Maximum shift of a host atom, defect formation energy and outward shift of the neighbours of aluminium vacancies: calculated values

For 8 aluminium vacancies I computed the maximum shift of a host atom, defect formation energy and outward shift of the neighbours with PET-OMat-S in UPET. The table gives the results.

| crystal | crystal structure | defect | max. shift of a host atom (Å) | defect formation energy (eV) | mean outward shift of neighbours (Å) |
|---|---|---|---|---|---|
| Al6Ag | C2/m | Al vacancy (next to 1 Ag and 11 Al), cell of 27 atoms | 0.07 | 0.494 | 0.0 |
| AlCu | R-3m | Al vacancy, cell of 31 atoms | 0.06 | 0.888 | 0.0 |
| LiAlAg2 | Heusler | Al vacancy, cell of 31 atoms | 0.02 | 1.421 | 0.0 |
| Al4CoNiRh2 | P4/mmm | Al vacancy, cell of 31 atoms | 0.07 | 2.181 | 0.0 |
| Al4Sb3P | P-43m | Al vacancy, cell of 31 atoms | 0.36 | 2.578 | -0.3 |
| Al2GaBAs4 | Cm | Al vacancy (site 1 of 2), cell of 31 atoms | 0.51 | 2.643 | -0.1 |
| AlAs | zinc blende | Al vacancy, cell of 31 atoms | 0.09 | 3.198 | -0.1 |
| Al5GaN6 | R3 | Al vacancy (site 3 of 3), cell of 47 atoms | 0.22 | 9.408 | 0.2 |

At the top of the range in defect formation energy is the Al vacancy in Al5GaN6 with 9.408 eV, at the bottom the Al vacancy in Al6Ag with 0.494 eV. In general, where the defect formation energy is higher, the maximum shift of a host atom tends to be larger too. Compared with the Al vacancy in Al6Ag, the Al vacancy in LiAlAg2 has a higher defect formation energy (1.421 eV against 0.494 eV) and still a maximum shift of a host atom that is smaller (0.02 Å against 0.07 Å).

Each defect is neutral, and its energy assumes that atoms are exchanged with the pure elements.